The following table covers 9 films that contain cadmium and gives their electron affinity, minimum direct gap and ionisation energy as calculated with PBEsol in GPAW 26.7.0. The structures are relaxed with PBE first and then used as they are.

| crystal | crystal structure | film | electron affinity (eV) | minimum direct gap (eV) | ionisation energy (eV) |
|---|---|---|---|---|---|
| CdF2(111) | fluorite | 9.5 Å | 5.33 | 3.252 | 8.31 |
| CdSO4(100) | Pmn2_1 | 9.9 Å | 4.96 | 2.824 | 7.46 |
| Cd3SeS2(11-20) | P3m1 | 6.4 Å | 4.21 | 1.661 | 5.87 |
| ZnCdSe2(11-20) | P3m1 | 8.4 Å | 4.22 | 1.653 | 5.88 |
| CdTe(10-10) | wurtzite | 8.1 Å | 4.00 | 1.405 | 5.40 |
| Cd2Hg2SeS3(11-20) | P3m1 | 8.5 Å | 4.67 | 1.231 | 5.90 |
| Cd3TeSeS(010) | Imm2 | 8.9 Å | 4.37 | 1.098 | 5.47 |
| BaCd2Sb2(10-11) | P-3m1 | 7.5 Å | 3.27 | 0.858 | 3.90 |
| SrCd2P2(0001) | – | 15 Å, Cd at the surface | 3.66 | 0.619 | 4.28 |

In general, where the electron affinity is larger, the ionisation energy is higher too. One exception is Cd3TeSeS(010) compared with Cd3SeS2(11-20). Its electron affinity is larger (4.37 eV against 4.21 eV), while its ionisation energy is lower (5.47 eV against 5.87 eV). At 5.33 eV, the electron affinity of CdF2(111) is the largest in the set. BaCd2Sb2(10-11) has the smallest, 3.27 eV.